The table below lists the band gap, maximum zone-centre phonon frequency without LO shift and mean nearest-neighbour distance of 8 crystals that contain lanthanum, calculated with RPBE in SIESTA.

```
crystal             band gap (eV)  max. phonon at Γ, no LO shift (cm⁻¹)  mean nearest-neighbour distance (Å)
La2SO2 (P-3m1)                3.1                                   391                                 2.57
LaAl4 (I4/mmm)                0.0                                   367                                 2.77
CsLaNF (R3m)                  1.8                                   398                                 2.72
LaP (rock salt)               0.0                                   154                                 3.05
LaSc3O6 (R3)                  4.2                                   624                                 2.12
Ba2LaNbO6 (Fm-3m)             2.9                                   757                                 2.28
Cs2LaTlCl6 (Fm-3m)            3.9                                   264                                 3.11
LiLa2Rh2 (P4/mbm)             0.0                                   302                                 2.96
```

A crystal with a higher maximum zone-centre phonon frequency without LO shift usually has a smaller mean nearest-neighbour distance, with some exceptions. The trend does not hold for CsLaNF and La2SO2. Although the maximum zone-centre phonon frequency without LO shift of CsLaNF is higher, at 398 cm⁻¹ compared with 391 cm⁻¹, its mean nearest-neighbour distance is larger: 2.72 Å against 2.57 Å. Of all entries, Ba2LaNbO6 shows the highest maximum zone-centre phonon frequency without LO shift and LaP the lowest, with values of 757 cm⁻¹ and 154 cm⁻¹.